The table below covers 8 crystals of space group P3m1. Its columns give the transverse speed of sound and elastic constant C44. None of these values was measured. They come from r2SCAN+D3(BJ) calculations in the unnamed code.

| crystal | transverse speed of sound (km/s) | C44 (GPa) |
|---|---|---|
| YScAlN3 | 5.049 | 132.30 |
| YScInN3 | 4.251 | 98.66 |
| YScGaN3 | 3.876 | 89.98 |
| MgGeN2 | 4.252 | 60.22 |
| ScInN2 | 3.070 | 53.78 |
| AlInAsP | 2.955 | 30.62 |
| AlInSbAs | 2.463 | 23.67 |
| Mg4Hg2Te3Se3 | 1.596 | 11.58 |

The elastic constant C44 spans a range from 11.58 GPa for Mg4Hg2Te3Se3 to 132.30 GPa for YScAlN3. Crystals with a higher elastic constant C44 tend to have a higher transverse speed of sound as well. YScInN3 and MgGeN2 break the pattern. YScInN3 has the higher elastic constant C44, at 98.66 GPa against 60.22 GPa. Its transverse speed of sound, 4.251 km/s, is lower than the 4.252 km/s of MgGeN2. The 3 crystals that contain yttrium have a mean elastic constant C44 of 106.98 GPa. For the others the mean is 35.97 GPa.